For 13 crystals of space group Fm-3m that contain cobalt, the table gives the net spin moment per atom and volume per atom as we calculate them with PBE, using VASP. The formula alone gives the mean atomic mass, so this column is not a calculated result.

| crystal | mean atomic mass (u) | net moment per atom (μB) | volume per atom (Å³) |
|---|---|---|---|
| Ta6Co16Ge7 | 87 | 0.00 | 12.62 |
| Ga2Co21B6 | 50 | 0.72 | 9.84 |
| Mn3Co20C6 | 49 | 0.94 | 9.51 |
| Zr2Co21B6 | 51 | 0.68 | 10.16 |
| Nb6Co16Ge7 | 69 | 0.03 | 12.72 |
| Ta6Ga16Co6Ru | 92 | 0.00 | 14.41 |
| Co21Mo2B6 | 52 | 0.64 | 9.81 |
| CoCu3 | 62 | 0.36 | 11.80 |
| Ti6Be15Co8 | 31 | 0.00 | 10.33 |
| Ba2CoMoO6 | 53 | 0.30 | 13.48 |
| Sc7Hf4Co4 | 84 | 0.08 | 18.99 |
| V6Co16Ge7 | 61 | 0.00 | 12.06 |
| Ti3Co20B6 | 48 | 0.54 | 9.92 |

Crystals with a larger volume per atom mostly have a smaller net spin moment per atom. The tendency does not hold for Ba2CoMoO6 and Ti6Be15Co8. Although Ba2CoMoO6 has the larger volume per atom of the two, 13.48 Å³ against 10.33 Å³, its net spin moment per atom of 0.30 μB is larger than the 0.00 μB of Ti6Be15Co8. Averaged over the 4 crystals that contain boron, the net spin moment per atom is 0.65 μB, against 0.19 μB for the remaining crystals.